For this exercise we took 13 crystals of four elements and calculated their density, volume per atom and formation energy with PBE, using CP2K. The results are in the table. Unlike the other columns, the mean atomic mass needed no calculation. We worked it out from the formula. Volumes from PBE are usually a bit too large, which means the densities are usually a bit too low.

```
crystal             density (g/cm³)  mean atomic mass (u)  volume per atom (Å³)  formation energy (eV/atom)
ZrHfTi2O8 (P2)                 5.25                    41                13.009                      −3.253
Sr2MgWO6 (I4/m)                6.20                    48                12.833                      −2.783
KYCuO3 (Imm2)                  4.76                    40                13.921                      −1.871
ScAlIn2O6 (P4/mmm)             5.56                    40                11.876                      −1.753
Ta5NbC2N4 (Cm)                12.78                    90                11.665                      −1.004
Hf3Nb3Al2C4 (P3m1)             8.86                    76                14.316                      −0.769
CsTeSeO6 (Imma)                5.16                    48                15.557                      −0.719
Pd2PtIrSi4 (Pm)                9.88                    89                14.975                      −0.602
HfTaMoC3 (C2/c)               12.15                    82                11.194                      −0.589
AlGa5P3N3 (Cm)                 4.48                    43                15.764                      −0.399
AlGaInAs3 (Imm2)               4.70                    73                25.680                      −0.339
Al2Ga3As3N2 (Imm2)             4.75                    52                18.050                      −0.319
Co2W2CS (Pmn2_1)              12.74                    88                11.504                       0.159
```

As a rule, a larger volume per atom went along with a lower density in this table. The rule was a tendency, and it had exceptions. The trend did not hold for every pair. Pd2PtIrSi4 had the larger volume per atom (14.975 Å³ against 13.009 Å³), yet its density (9.88 g/cm³) was higher than that of ZrHfTi2O8 (5.25 g/cm³). Density is the mean atomic mass divided by the volume per atom. For Pd2PtIrSi4, the mean atomic mass was 89 u, and for ZrHfTi2O8 it was 41 u. That was enough to make Pd2PtIrSi4 the denser of the two, even though its atoms took up more room. ScAlIn2O6 and Ta5NbC2N4 had nearly the same volume per atom (11.876 Å³ and 11.665 Å³), but their density differed clearly: 5.56 g/cm³ against 12.78 g/cm³. The 3 crystals that contain gallium had a mean volume per atom of 19.831 Å³. For the other crystals the mean was 13.085 Å³.